### Elastic constant C12, lattice parameter a and elastic constant C11 of crystals of the Cu3Au type that contain zirconium

Calculations with PET-OMat-S in UPET 0.3.1 were carried out for 6 crystals of the Cu3Au type that contain zirconium, and the resulting elastic constant C12, lattice parameter a and elastic constant C11 are tabulated below.

| crystal | C12 (GPa) | a (Å) | C11 (GPa) |
|---|---|---|---|
| MgZr3 | 52.83 | 4.47 | 108.4 |
| ZrAl3 | 71.42 | 4.11 | 172.9 |
| Zr3Hf | 72.48 | 4.52 | 113.0 |
| ZrZn3 | 82.22 | 4.07 | 112.7 |
| ZrRu3 | 171.46 | 3.96 | 288.9 |
| ZrIr3 | 190.96 | 3.98 | 400.6 |

A tendency is seen for the elastic constant C11 to be higher in crystals whose elastic constant C12 is higher. ZrZn3 does not follow this tendency. Compared with ZrAl3, it has the higher elastic constant C12 (82.22 GPa against 71.42 GPa), but the lower elastic constant C11 (112.7 GPa against 172.9 GPa). ZrIr3 has the highest elastic constant C12 of the table, 190.96 GPa, and MgZr3 the lowest, 52.83 GPa.